## Crystals that contain aluminium, longitudinal speed of sound and estimated Vickers hardness from calculation

The table lists the calculated longitudinal speed of sound and estimated Vickers hardness of 6 crystals that contain aluminium, obtained with TPSS in VASP 6.6.1.

| crystal | longitudinal speed of sound (km/s) | estimated Vickers hardness (GPa) |
|---|---|---|
| AlSb (zinc blende) | 4.70 | 4 |
| AlGaSbP (Pmm2) | 5.18 | 6 |
| Al4SbAs3 (P-43m) | 5.49 | 6 |
| AlAs (zinc blende) | 5.86 | 6 |
| AlP (zinc blende) | 8.04 | 7 |
| AlN (zinc blende) | 10.60 | 18 |

- In most cases the longitudinal speed of sound is higher where the estimated Vickers hardness is higher.
- The longitudinal speed of sound decreases steadily down the group: AlN 10.60 km/s, AlP 8.04 km/s, AlAs 5.86 km/s, AlSb 4.70 km/s.
- Averaged over the 3 crystals that contain antimony, the longitudinal speed of sound is 5.12 km/s, compared with 8.17 km/s for the rest.
- AlN has the highest longitudinal speed of sound in the table, at 10.60 km/s, and AlSb the lowest, at 4.70 km/s.